Computed minimum direct gaps of crystals that contain gallium

The values of minimum direct gaps shown here for 14 crystals that contain gallium come from SCAN calculations carried out in VASP 6.6.1. The geometries used here come from an earlier relaxation with PBEsol. The column for mean atomic mass is derived from the formula alone and is not a calculated result.

<table>
<tr><th>crystal</th><th>mean atomic mass (u)</th><th>minimum direct gap (eV)</th></tr>
<tr><td>Sc2AlGaO6 (R3)</td><td>28.26</td><td>5.44</td></tr>
<tr><td>ScAl3Ga2N6 (Cm)</td><td>29.12</td><td>3.63</td></tr>
<tr><td>Al2GaInO6 (Cm)</td><td>33.45</td><td>3.47</td></tr>
<tr><td>AlGaCu2O4 (P-3m1)</td><td>35.97</td><td>2.63</td></tr>
<tr><td>Sc2GaAsN4 (Pm)</td><td>36.32</td><td>1.50</td></tr>
<tr><td>Al2GaInN4 (P-42m)</td><td>36.82</td><td>2.34</td></tr>
<tr><td>Ga2O3 (C2/m)</td><td>37.49</td><td>2.86</td></tr>
<tr><td>GaCl3 (R-3c)</td><td>44.02</td><td>2.27</td></tr>
<tr><td>Ga5InN6 (P31m)</td><td>45.62</td><td>1.70</td></tr>
<tr><td>GaInO3 (C2/m)</td><td>46.51</td><td>2.30</td></tr>
<tr><td>GaInO3 (R3c)</td><td>46.51</td><td>2.35</td></tr>
<tr><td>YGaN2 (R-3m)</td><td>46.66</td><td>2.40</td></tr>
<tr><td>AlGa3As3P (Pm)</td><td>61.49</td><td>1.36</td></tr>
<tr><td>GaIn3AsP3 (Pmm2)</td><td>72.75</td><td>0.76</td></tr>
</table>

The minimum direct gap and the mean atomic mass run roughly against each other in this table, in that a larger minimum direct gap usually comes with a lower mean atomic mass. This does not hold for YGaN2 and Sc2GaAsN4. The minimum direct gap of YGaN2 is larger (2.40 eV against 1.50 eV), but its mean atomic mass of 46.66 u is higher than the 36.32 u of Sc2GaAsN4.

Taking only the 3 crystals that contain arsenic, the mean minimum direct gap is 1.21 eV. For the others it is 2.85 eV. Sc2AlGaO6 has the largest minimum direct gap in the table, at 5.44 eV, while GaIn3AsP3 has the smallest minimum direct gap, at 0.76 eV.